### Table of minimum direct gap, density and effective hole mass for crystals that contain oxygen

The following 10 crystals that contain oxygen are shown with minimum direct gap, density and effective hole mass. The calculations used revTPSS and were run in VASP 6.6.1. The mean atomic mass comes from the chemical formula, not from the calculations.

```
crystal           structure  minimum direct gap (eV)  mean atomic mass (u)  density (g/cm³)  hole mass (mₑ)
Zr2SiGeO8              Imm2                     2.33                 34.26             5.22           1.728
ZrO2                 rutile                     3.71                 41.07             5.25           1.923
ScAgO2             P6_3/mmc                     2.69                 46.21             5.50           1.658
SrTiO3     cubic perovskite                     2.25                 36.70             5.02           1.121
Sr2ZrO4              I4/mmm                     3.40                 47.21             5.02           1.469
ZrTi3O8                Immm                     2.18                 30.23             4.48           2.242
TiO2                   Pnma                     3.28                 26.62             2.59           2.981
ScAuO2             P6_3/mmc                     2.05                 68.48             8.16           0.645
TiO2                 rutile                     1.90                 26.62             4.16           2.646
VAg3O4                 C2/c                     1.11                 54.82             6.42           1.126
```

ZrO2 has the largest minimum direct gap in the table, 3.71 eV. VAg3O4 has the smallest minimum direct gap, 1.11 eV. Sorting these crystals by effective hole mass gives no clear order in minimum direct gap. The table can be split by whether the crystals contain zirconium. The 4 that do have a mean minimum direct gap of 2.91 eV. The others have a mean of 2.21 eV. SrTiO3 and VAg3O4 nearly match in effective hole mass, at 1.121 mₑ and 1.126 mₑ. They differ clearly in minimum direct gap, at 2.25 eV and 1.11 eV.